The table we put together listed the defect formation energy and density of states near the Fermi level of 11 point defects in crystals that contain titanium, all calculated with r2SCAN+D3(BJ) in VASP 6.6.1.

| crystal | crystal structure | defect | defect formation energy (eV) | DOS within 0.4 eV of the Fermi level (states/eV per atom) |
|---|---|---|---|---|
| HfTiTe2Se2 | P3m1 | Te-on-Se antisite (next to 3 Ti), cell of 24 atoms | 0.732 | 0.24 |
| Zr3TiTe7Se | P3m1 | Ti-on-Te antisite (site 6 of 7), cell of 36 atoms | 3.795 | 0.57 |
| TiMoSe2S2 | P-6m2 | Mo-on-Ti antisite, cell of 24 atoms | 1.947 | 0.40 |
| TiSe2 | P6_3mc | Se interstitial, cell of 25 atoms | 4.406 | 0.45 |
| TiNbS4 | P-6m2 | Nb vacancy, cell of 23 atoms | 6.204 | 0.43 |
| Hf2TiSe6 | C2/m | Se interstitial, cell of 28 atoms | 1.592 | 0.07 |
| TiS2 | CdI2 type | Ti vacancy, cell of 26 atoms | 2.976 | 0.25 |
| TiWMo2S8 | P-6m2 | Ar interstitial, cell of 37 atoms | 1.967 | 0.16 |
| TiTaMo2S8 | Pmm2 | Mo vacancy (site 2 of 2), cell of 23 atoms | 5.705 | 0.48 |
| TiMoTe2Se2 | P3m1 | Se-on-Te antisite (next to 3 Mo), cell of 24 atoms | -0.574 | 0.29 |
| HfTiSe2S2 | P2/m | Se-on-S antisite, cell of 24 atoms | 0.412 | 0.13 |

When we lined up defect formation energy against density of states near the Fermi level, the crystals with a higher defect formation energy mostly had a higher density of states near the Fermi level too, though not in every case. Take the Nb vacancy in TiNbS4 and the Ti-on-Te antisite in Zr3TiTe7Se. The Nb vacancy in TiNbS4 had a higher defect formation energy (6.204 eV vs. 3.795 eV) but a lower density of states near the Fermi level (0.43 states/eV per atom vs. 0.57 states/eV per atom), which went against the trend. Looking down the defect formation energy column, the Nb vacancy in TiNbS4 came out on top with 6.204 eV, while the Se-on-Te antisite in TiMoTe2Se2 was at the other end with -0.574 eV.